Computed values of ionisation energy, electron affinity and band gap for films that contain oxygen

Calculated values of the ionisation energy, electron affinity and band gap are given below for 9 films that contain oxygen. They were obtained with optB88-vdW, using SIESTA. All calculations were performed on structures that had been relaxed with PBEsol beforehand.

```
crystal        crystal structure                    film  ionisation energy (eV)  electron affinity (eV)  band gap (eV)
Bi2SeO2(101)              I4/mmm                  11.1 Å                   4.705                    3.34          1.364
Ba2PbO4(001)              I4/mmm                   6.6 Å                   3.393                    1.75          1.641
HfO2(010)                 P2_1/c                   5.2 Å                   3.982                    1.84          2.142
SiGeO4(010)                 Cmmm                  12.3 Å                   7.996                    5.79          2.203
GeSnO4(100)              P-42_1m                   4.6 Å                   8.276                    5.96          2.317
ZrGeO4(001)               I4_1/a                  13.2 Å                   7.653                    3.85          3.807
LiNbO3(0001)                 R-3                  18.9 Å                   6.926                    3.00          3.923
Al3GaO6(0001)                  –  9 Å, Ga at the surface                   6.702                    2.64          4.060
YAlO3(11-20)                R-3c                  10.5 Å                   6.701                    2.51          4.188
```

A tendency is seen for the electron affinity to increase with the ionisation energy: crystals with a higher ionisation energy mostly show a larger electron affinity. Comparison of Al3GaO6(0001) with Bi2SeO2(101) shows a departure from this pattern. The ionisation energy of Al3GaO6(0001) is higher (6.702 eV compared with 4.705 eV), whereas its electron affinity is smaller (2.64 eV compared with 3.34 eV).